Listed here are the transverse speed of sound and elastic constant C11 of 14 crystals that contain niobium. Each value was computed with MACE-MPA-0 in MACE 0.3.16. Whether every crystal here can be made is not shown by such calculations. Some exist only on paper.

| crystal | structure | transverse speed of sound (km/s) | C11 (GPa) |
|---|---|---|---|
| TiNb2CN2 | P-3m1 | 4.4 | 462.73 |
| ScNbO2 | R-3m | 3.9 | 376.73 |
| Nb2CrCN2 | P-3m1 | 3.9 | 418.99 |
| NbO | Pm-3m | 3.7 | 457.37 |
| TaNbP2 | P-6m2 | 3.5 | 282.42 |
| Na2TaNbO6 | P4mm | 3.5 | 276.88 |
| Hf3NbO8 | Pm-3m | 3.3 | 580.35 |
| NbGaO4 | I-4m2 | 3.1 | 261.08 |
| HfNbNi6 | P-6m2 | 2.9 | 337.35 |
| TiTaNbNi9 | P4mm | 2.8 | 280.15 |
| LiNbAgBiO6 | R3 | 2.7 | 166.67 |
| Ta3NbRu4 | I4/mmm | 2.2 | 303.00 |
| Nb2S5 | I4/mmm | 2.2 | 69.30 |
| Nb15Sn | Pm-3m | 1.7 | 249.89 |

TiNb2CN2 has the highest transverse speed of sound in the table, 4.4 km/s. Nb15Sn has the lowest transverse speed of sound, 1.7 km/s. In general, the higher the transverse speed of sound, the higher the elastic constant C11. ScNbO2 and Hf3NbO8 go against this. The transverse speed of sound of ScNbO2 is higher, 3.9 km/s against 3.3 km/s. Yet its elastic constant C11 is lower, 376.73 GPa against 580.35 GPa. NbGaO4 and Ta3NbRu4 break the tendency too. NbGaO4 has the higher transverse speed of sound, 3.1 km/s against 2.2 km/s. Yet its elastic constant C11 is lower: 261.08 GPa against 303.00 GPa.